### Crystals of space group Pm: formation energy, volume per atom and minimum direct gap

The following table gives the formation energy, volume per atom and minimum direct gap of 9 crystals of space group Pm. The values are results of rev-vdW-DF2 calculations carried out in VASP. Mean atomic masses were obtained from the formulae rather than computed.

| crystal | formation energy (eV/atom) | volume per atom (Å³) | minimum direct gap (eV) | mean atomic mass (u) |
|---|---|---|---|---|
| AlB5N6 | -1.183 | 9.2 | 2.5 | 14 |
| AlB5P6 | -0.311 | 13.1 | 0.6 | 22 |
| AlB5As6 | 0.043 | 15.4 | 0.7 | 44 |
| WMoSe3S | -0.713 | 19.9 | 1.2 | 91 |
| Ge3SnS4 | -0.438 | 21.8 | 1.2 | 58 |
| WMo3Te5S3 | -0.474 | 23.0 | 1.0 | 100 |
| GeSnSe2S2 | -0.292 | 23.0 | 0.3 | 69 |
| Ge8Te2Se5S | -0.204 | 24.4 | 0.6 | 79 |
| Ge2Bi3SbTe8 | -0.168 | 32.2 | 0.4 | 137 |

The largest minimum direct gap belongs to AlB5N6 (2.5 eV) and the smallest to GeSnSe2S2 (0.3 eV). Sorting the table by minimum direct gap shows the formation energy decreasing for the most part. An exception is AlB5As6: its minimum direct gap is larger than that of GeSnSe2S2 (0.7 eV against 0.3 eV), yet its formation energy is higher (0.043 eV/atom against -0.292 eV/atom).